# Computed change in volume per atom and distance to the site's neighbours of point defects in crystals that contain selenium

Covered here: 9 point defects in crystals that contain selenium, each with its change in volume per atom and distance to the site's neighbours as calculated by MACE-MPA-0+D3(BJ) in MACE.

```
crystal	crystal structure	defect	change in volume (%)	mean distance to neighbours (Å)
Zn3SeS2	P3m1	12.5% N	-3.8	1.976
Ga2Tl2Se3S	P3m1	16.7% P	-1.1	2.335
Zn2SeS	P3m1	5.56% Li	0.3	2.415
W3MoSe8	Pmm2	S-doped, cell of 24 atoms	-0.8	2.448
Ga2TeSe	P3m1	8.33% As	0.1	2.461
Mo2TeSeS2	P3m1	Cl-doped, cell of 24 atoms	1.0	2.541
HfSe2	CdI2 type	As-doped, −0.5% biaxial strain in the (0001) plane, cell of 27 atoms	-0.6	2.616
ZrSn2SeS5	P3m1	20% As	2.2	2.746
W2Mo2Se3S5	P3m1	11.1% Sb	0.2	2.750
```

Across the table, change in volume per atom mostly increases along with distance to the site's neighbours, so a larger distance to the site's neighbours tends to mean a larger change in volume per atom. For As-doped HfSe2 (distance to the site's neighbours 2.616 Å, change in volume per atom -0.6 %) and Zn2SeS with 5.56% Li (distance to the site's neighbours 2.415 Å, change in volume per atom 0.3 %), the tendency fails: the larger distance to the site's neighbours belongs to As-doped HfSe2, yet its change in volume per atom is smaller. At 2.750 Å, the distance to the site's neighbours of W2Mo2Se3S5 with 11.1% Sb is the largest listed. Zn3SeS2 with 12.5% N sits at the other end with 1.976 Å.